**Results for crystals of space group Cmmm: mean nearest-neighbour distance and Debye temperature**

Calculations with PET-MAD-S 1.6+D3(BJ), carried out in UPET 0.3.1, provided the mean nearest-neighbour distance and Debye temperature of the 7 crystals of space group Cmmm given in the table.

| crystal | mean nearest-neighbour distance (Å) | elastic Debye temperature (K) |
|---|---|---|
| SiGeSn2O8 | 1.8553 | 690.03 |
| HfSiSn2O8 | 1.9091 | 614.01 |
| SiSn2PbO8 | 1.9191 | 547.65 |
| NbGaF8 | 1.8491 | 400.47 |
| NaBiS2 | 2.8072 | 269.63 |
| Rb2Ca2BrCl5 | 2.8785 | 236.39 |
| K2Ca2BrCl5 | 2.8177 | 189.16 |

Where the mean nearest-neighbour distance is larger, the Debye temperature is mostly lower. This trend is not followed by HfSiSn2O8 and NbGaF8. For HfSiSn2O8, the mean nearest-neighbour distance is 1.9091 Å and the Debye temperature is 614.01 K, while for NbGaF8 they are 1.8491 Å and 400.47 K. Thus the mean nearest-neighbour distance of HfSiSn2O8 is larger, but its Debye temperature is higher. SiGeSn2O8 and NbGaF8 have nearly the same mean nearest-neighbour distance (1.8553 Å and 1.8491 Å), but their Debye temperatures differ clearly (690.03 K and 400.47 K). The mean nearest-neighbour distance ranges from 1.8491 Å for NbGaF8 to 2.8785 Å for Rb2Ca2BrCl5.